Calculated product of resistivity and mean free path, bulk modulus and c-axis Drude plasma energy for crystals of two elements

What you see in the table are the product of resistivity and mean free path, bulk modulus and c-axis Drude plasma energy of 8 crystals of two elements, calculated with PBEsol using VASP 6.6.1.

| crystal | resistivity × mean free path (×10⁻¹⁶ Ω m²) | bulk modulus (GPa) | c-axis Drude plasma energy (eV) |
|---|---|---|---|
| Ni4Mo (I4/m) | 10.159 | 251.7 | 3.8 |
| CuPt (WC type) | 8.043 | 226.9 | 5.1 |
| TaAs2 (I4/mmm) | 7.505 | 159.4 | 8.0 |
| LiAg (P4/mmm) | 9.457 | 50.5 | 7.6 |
| CuIr (P4/mmm) | 4.375 | 260.5 | 6.3 |
| TiMo2 (I4/mmm) | 7.417 | 210.4 | 4.6 |
| RuO2 (rutile) | 11.619 | 285.2 | 3.7 |
| NiPd (WC type) | 5.316 | 205.8 | 6.1 |

Of all the crystals here, RuO2 has the highest bulk modulus, at 285.2 GPa, and LiAg has the lowest, at 50.5 GPa. If you sort by bulk modulus, the c-axis Drude plasma energy tends to drop as you go along. It is a tendency, not a strict rule. One pair that breaks the pattern is CuIr and TiMo2. The bulk modulus of CuIr is 260.5 GPa and that of TiMo2 is 210.4 GPa, yet the c-axis Drude plasma energy of CuIr, 6.3 eV, is higher than the 4.6 eV of TiMo2.